Computed minimum optical phonon frequency and formation energy of crystals of space group I4mm that contain oxygen

The table lists minimum optical phonon frequency and formation energy for 12 crystals of space group I4mm that contain oxygen, calculated at the MACE-MPA-0 level with MACE.

```
crystal    min. optical phonon at Γ (cm⁻¹)  formation energy (eV/atom)
Ag6PbO5                                −44                       −0.30
KNa2AuO2                                93                       −1.15
Ti2SnN2O                               −40                       −1.26
ZrRuPb2O6                             −105                       −1.85
RbLaIrO4                               −35                       −1.89
ZrHfPb3O7                              −94                       −2.37
HfTiGe2O6                             −155                       −2.39
HfTiSn2O6                              −57                       −2.54
HfTiPb2O6                              −46                       −2.59
Sr3NbGaO7                               61                       −2.80
BaZr2PbO6                              −39                       −2.98
SrLaAlO4                               110                       −3.31
```

No clear link between minimum optical phonon frequency and formation energy appears among these crystals. Along HfTiGe2O6 −155 cm⁻¹, HfTiSn2O6 −57 cm⁻¹, HfTiPb2O6 −46 cm⁻¹, where only one element changes down its group, the minimum optical phonon frequency rises at each step.

Where the phonon table shows a negative frequency, the frequency is imaginary. This indicates that the crystal is not stable in the listed structure.